Computed lattice parameter a, basal-plane Drude plasma energy and basal-plane product of resistivity and mean free path across a set of crystals with the hcp structure

The table below lists the lattice parameter a, basal-plane Drude plasma energy and basal-plane product of resistivity and mean free path of 6 crystals with the hcp structure, all calculated with PBE+rVV10L in VASP.

```
crystal	a (Å)	basal-plane Drude plasma energy (eV)	basal-plane product of resistivity and mean free path (×10⁻¹⁶ Ω m²)
Y	3.635	3.3	14.91
Mg	3.194	7.6	9.78
Ag	2.909	9.0	8.25
Re	2.769	6.9	7.10
Os	2.748	7.9	6.49
Ru	2.709	8.4	5.18
```

Sorting the crystals by basal-plane product of resistivity and mean free path gives exactly the same order as sorting them by lattice parameter a. The smallest lattice parameter a is found for Ru (2.709 Å), the largest lattice parameter a for Y (3.635 Å).